Listed below are the formation energy, elastic constant C11 and elastic constant C44 of 16 crystals that contain indium. The numbers come from calculations with SevenNet-l3i5 as the method and SevenNet 0.13.0 as the code.

| crystal | structure | formation energy (eV/atom) | C11 (GPa) | C44 (GPa) |
|---|---|---|---|---|
| ScInO3 | R32 | -2.527 | 268.3 | 65.44 |
| Li2LuInO4 | I-4m2 | -2.370 | 196.3 | 64.64 |
| ScGa2InO6 | P-3m1 | -2.203 | 259.8 | 93.05 |
| AlInO3 | R-3c | -2.190 | 290.0 | 86.59 |
| YGa2InO6 | R3 | -2.140 | 273.6 | 60.33 |
| Y2Sc2InN5 | R3m | -1.388 | 324.3 | 90.55 |
| In2TeO2 | I4/mmm | -0.973 | 121.8 | 7.37 |
| LiInS2 | I4_1/amd | -0.856 | 98.6 | 30.26 |
| Zr3Ti3In2C2 | P-4m2 | -0.576 | 254.7 | 40.41 |
| In5CuSe8 | F-43m | -0.472 | 60.1 | 24.41 |
| La2In8Co | P4/mmm | -0.380 | 82.7 | 16.31 |
| AlGa3In2P6 | P3m1 | -0.366 | 111.8 | 31.51 |
| Ga2In3Sb3As2 | R3m | -0.131 | 60.5 | 14.54 |
| AlGaInSb3 | P3m1 | -0.125 | 58.9 | 13.16 |
| ZrHfIn2Si2 | P-3m1 | -0.027 | 89.0 | 11.30 |
| Mn2AlInCd2Cu2 | P4mm | 0.054 | 103.3 | 37.13 |

The formation energy spans from -2.527 eV/atom for ScInO3 to 0.054 eV/atom for Mn2AlInCd2Cu2. As a rule, where the formation energy is higher, the elastic constant C11 is lower.

The tendency does not hold for Mn2AlInCd2Cu2 compared with In5CuSe8. With 0.054 eV/atom its formation energy is higher than the -0.472 eV/atom of In5CuSe8, while its elastic constant C11 of 103.3 GPa is higher than 60.1 GPa. Splitting the table into the 6 crystals that contain oxygen and the rest gives mean formation energy values of -2.067 eV/atom and -0.427 eV/atom.